## Screening results: work function and density of states near the Fermi level for films with (100) faces

Here are 15 films with (100) faces with their work function and density of states near the Fermi level. Every value was computed with PBEsol, and the runs were done in the unnamed plane-wave code.

```
crystal,crystal structure,film,work function (eV),DOS within 0.2 eV of the Fermi level (states/eV per atom)
LaCuAuGe2(100),I-4m2,4.3 Å,4.1,0.38
TaAl3(100),I4/mmm,11.5 Å,4.4,0.40
NiSi(100),Pnma,10.2 Å,4.9,0.43
TaNb3V2C6(100),C2/m,9.2 Å,4.2,0.46
Al7Ni2Cu9(100),–,"9 Å, Ni at the surface",4.6,0.50
Fe2As3P(100),–,"10 Å, P at the surface",4.9,0.51
CaNiGe(100),P4/nmm,12.4 Å,3.3,0.71
CoGe(100),–,"11 Å, Co at the surface",4.6,0.72
NbW8(100),I4/mmm,14.3 Å,4.4,0.75
VReSi2Ge2(100),–,"8 Å, Ge at the surface",4.5,0.76
BaCo2Ge2(100),I4/mmm,7.9 Å,3.1,0.83
YCu2(100),Imma,4.2 Å,3.7,0.86
Hf10Hg2Pd3(100),–,"8 Å, Hg at the surface",3.5,1.04
MgPd2Pt5(100),I4/mmm,7.8 Å,5.1,1.18
Ni4Mo(100),I4/m,5.7 Å,4.9,1.34
```

The work function spans from 3.1 eV for BaCo2Ge2(100) up to 5.1 eV for MgPd2Pt5(100). We see no clear connection between the density of states near the Fermi level and the work function across these crystals. The density of states near the Fermi level hardly separates CaNiGe(100) from CoGe(100) (0.71 states/eV per atom against 0.72 states/eV per atom), while the work function does, at 3.3 eV and 4.6 eV.